# Calculated defect formation energy and outward shift of the neighbours for nitrogen vacancies in crystals that contain nitrogen

Below, defect formation energy and outward shift of the neighbours for 15 nitrogen vacancies in crystals that contain nitrogen. All of it was calculated in VASP 6.6.1 at the PBE level.

| crystal | crystal structure | defect | defect formation energy (eV) | mean outward shift of neighbours (Å) |
|---|---|---|---|---|
| Al3InN4 | Pm-3m | N vacancy (next to 6 Al), cell of 31 atoms | 5.3 | 0.05 |
| Al6As3PN2 | P31m | N vacancy, cell of 35 atoms | 3.2 | 0.02 |
| Si2GeSn3N8 | Pm | N vacancy (site 3 of 8), cell of 27 atoms | 1.9 | 0.11 |
| SrMg2N2 | P-3m1 | N vacancy, cell of 29 atoms | 3.5 | 0.10 |
| Sc2AlN3 | I4/mmm | N vacancy (next to 4 Al and 2 Sc), cell of 29 atoms | 2.6 | 0.11 |
| ZnSiN2 | R3m | N vacancy (next to 3 Si and 1 Zn), cell of 27 atoms | 4.5 | −0.03 |
| AlGaIn2N4 | P3m1 | N vacancy (next to 3 Al and 1 Ga), cell of 31 atoms | 3.9 | 0.07 |
| GaAlN2 | Pmc2_1 | N vacancy (site 2 of 2), cell of 31 atoms | 4.6 | −0.06 |
| GaIn5N6 | P3m1 | N vacancy (site 3 of 6), cell of 35 atoms | 1.3 | −0.07 |
| Si2GeN4 | Pm | N vacancy (site 5 of 8), cell of 27 atoms | 5.3 | −0.04 |
| AlGa5N6 | P31m | N vacancy (site 1 of 3), cell of 35 atoms | 4.0 | −0.05 |
| ZrHf4N5 | R-3m | N vacancy (site 3 of 3), cell of 29 atoms | 3.1 | 0.05 |
| ZrN | I4/mmm | N vacancy, +3% biaxial strain in the (001) plane, cell of 31 atoms | −0.4 | 0.07 |
| Si5GeN8 | R-3m | N vacancy (next to 4 Si), cell of 27 atoms | 4.9 | 0.03 |
| In3AsN2 | P6_3mc | N vacancy (site 2 of 2), cell of 35 atoms | 1.0 | −0.05 |

The 4 crystals that contain gallium have a mean outward shift of the neighbours of −0.03 Å. For the others it is 0.04 Å. Knowing the outward shift of the neighbours here tells you little about the defect formation energy.

We treat the defects as neutral, with energies for atoms exchanged with the pure elements.